**Films with (100) faces: electron affinity, mean nearest-neighbour distance and ionisation energy**

The table below lists the electron affinity, mean nearest-neighbour distance and ionisation energy of 9 films with (100) faces, all calculated with PBE in VASP 6.6.1.

<table>
<tr><th>crystal</th><th>crystal structure</th><th>film</th><th>electron affinity (eV)</th><th>mean nearest-neighbour distance (Å)</th><th>ionisation energy (eV)</th></tr>
<tr><td>LiC(100)</td><td>Immm</td><td>10.9 Å</td><td>2.77</td><td>1.7180</td><td>5.997</td></tr>
<tr><td>NbGaO4(100)</td><td>Cmmm</td><td>13.1 Å</td><td>6.09</td><td>1.8866</td><td>7.252</td></tr>
<tr><td>Ti2SO3(100)</td><td>–</td><td>9 Å, S at the surface</td><td>6.06</td><td>1.9706</td><td>6.260</td></tr>
<tr><td>NaTaO3(100)</td><td>Cmcm</td><td>3.6 Å</td><td>3.65</td><td>1.9878</td><td>6.477</td></tr>
<tr><td>Mg3Zn2Sn3O8(100)</td><td>–</td><td>8 Å, Sn at the surface</td><td>3.05</td><td>2.0803</td><td>4.244</td></tr>
<tr><td>YZnAsO(100)</td><td>P4/nmm</td><td>7.9 Å</td><td>2.70</td><td>2.3140</td><td>3.646</td></tr>
<tr><td>Zn3Cd2TeSe4(100)</td><td>Imm2</td><td>4.2 Å</td><td>3.61</td><td>2.4794</td><td>5.568</td></tr>
<tr><td>TiBrCl(100)</td><td>P4/nmm</td><td>4.6 Å</td><td>3.24</td><td>2.5721</td><td>3.526</td></tr>
<tr><td>Pb5SeS4(100)</td><td>Immm</td><td>4.3 Å</td><td>3.15</td><td>2.7477</td><td>4.756</td></tr>
</table>

The ionisation energy and the electron affinity tend to rise together: a higher ionisation energy mostly goes with a larger electron affinity. Compare LiC(100) with TiBrCl(100). The ionisation energy is 5.997 eV for LiC(100) and 3.526 eV for TiBrCl(100), so LiC(100) has the higher ionisation energy, but its electron affinity is smaller: 2.77 eV against 3.24 eV. The electron affinity ranges from 2.70 eV for YZnAsO(100) up to 6.09 eV for NbGaO4(100).